The following table gives the energy above the bulk and band gap for 17 single layers. Every entry is the result of an r2SCAN+D3(BJ) calculation performed with GPAW.

| crystal | energy above the bulk (J/m²) | band gap (eV) |
|---|---|---|
| TaSeS | 0.43 | 0.000 |
| W3MoTeS7 | 0.43 | 1.752 |
| GaIn3Se4 | 0.26 | 1.985 |
| NbS2Br2 | 0.25 | 1.912 |
| Mo4Se5S3 | 0.43 | 1.634 |
| In3Se2S | 0.26 | 2.088 |
| ReWMoS6 | 0.46 | 0.000 |
| Al8Te2Se3S3 | 0.23 | 1.716 |
| NbWS4 | 0.46 | 0.000 |
| TeSeO6 | 0.26 | 3.285 |
| GeSnBi4Te8 | 0.32 | 0.424 |
| In2BiAs | 0.56 | 0.000 |
| ZrSn2Se3S3 | 0.29 | 0.752 |
| W2MoSeS5 | 0.44 | 1.834 |
| GaSb3Te2Se4 | 0.32 | 0.429 |
| LiC12 | 0.39 | 0.000 |
| Cu2TeS | 0.64 | 0.000 |

Among the crystals that contain selenium, of which there are 9, the band gap averages 1.525 eV, while among the rest it averages 0.511 eV. A larger band gap goes, in most cases, with a lower energy above the bulk. I note an exception in W2MoSeS5 and GeSnBi4Te8. Although W2MoSeS5 has a larger band gap (1.834 eV) than GeSnBi4Te8 (0.424 eV), its energy above the bulk of 0.44 J/m² is higher than the 0.32 J/m² found for GeSnBi4Te8.